### Computed volume per atom and formation energy of crystals that contain nickel

The volume per atom and formation energy of 17 crystals that contain nickel were calculated with PBE in SIESTA and are listed below.

| crystal | volume per atom (Å³) | formation energy (eV/atom) |
|---|---|---|
| Ni3PtRu4 (P4/mmm) | 13.0 | 0.14 |
| NiCu4Ag (Pm) | 12.7 | 0.10 |
| FeNiAuPt (Pmmm) | 14.3 | -0.01 |
| NiCuAg2Au4Sn4 (C2/m) | 19.9 | -0.03 |
| Ni3PtMo4 (P4/mmm) | 13.8 | -0.06 |
| Mn6NiIr (P-6m2) | 11.3 | -0.08 |
| VNi2 (Immm) | 11.5 | -0.25 |
| NiRu3Si8 (R-3m) | 14.9 | -0.26 |
| Ni4PtSi2Ge (Pmm2) | 12.6 | -0.29 |
| YScCoNi (Pmc2_1) | 18.2 | -0.29 |
| Ni2Ru3Si10 (Immm) | 14.6 | -0.29 |
| AlNiCu2 (F-43m) | 12.0 | -0.30 |
| NiPdGe2 (Pmc2_1) | 15.3 | -0.33 |
| CoNiSi (P3m1) | 10.9 | -0.44 |
| NiRu3Si4 (R3) | 12.9 | -0.58 |
| BaNiPdAs2 (P2/m) | 21.4 | -0.70 |
| Ti4Ni2PdPtSi4 (Pm) | 14.2 | -0.89 |

Range of the formation energy: from -0.89 eV/atom for Ti4Ni2PdPtSi4 to 0.14 eV/atom for Ni3PtRu4. No clear link between formation energy and volume per atom is visible here.